# Results: minimum direct gap and formation energy for crystals that contain selenium

The table below lists the minimum direct gap and formation energy of 10 crystals that contain selenium, which I calculated with HSE06 in VASP 6.6.1. I did not calculate the mean atomic mass. It is fixed by the formula of each crystal.

```
crystal	structure	minimum direct gap (eV)	mean atomic mass (u)	formation energy (eV/atom)
SrAgBiSe3	P2_1/m	1.6	106.9	-0.9431
Ca5TeSe4	I4/m	3.3	64.4	-2.1196
CdSn4Se5	I4/m	0.5	98.2	-0.4302
Zn3Hg2Se4S	R3m	0.9	94.5	-0.6169
ZnBePbSe3	P3m1	1.5	86.4	-0.6144
HgPb5Se2S4	P-6m2	1.8	126.9	-0.3839
Na2MgSnSe3S	Cm	2.2	57.2	-1.0007
Mg6SeS5	P-62m	4.2	32.1	-1.5098
SrAlGaSe4	P4/nbm	3.1	71.5	-1.3221
MgZn3Se4	Cm	2.6	67.0	-0.9950
```

The formation energy ranges from -2.1196 eV/atom for Ca5TeSe4 to -0.3839 eV/atom for HgPb5Se2S4. Sorting by formation energy roughly reverses the order by minimum direct gap, since higher formation energies tend to come with smaller minimum direct gaps. HgPb5Se2S4 and Zn3Hg2Se4S go against this. HgPb5Se2S4 has the higher formation energy of the two, -0.3839 eV/atom compared with -0.6169 eV/atom, but its minimum direct gap, 1.8 eV, is larger than the 0.9 eV of Zn3Hg2Se4S.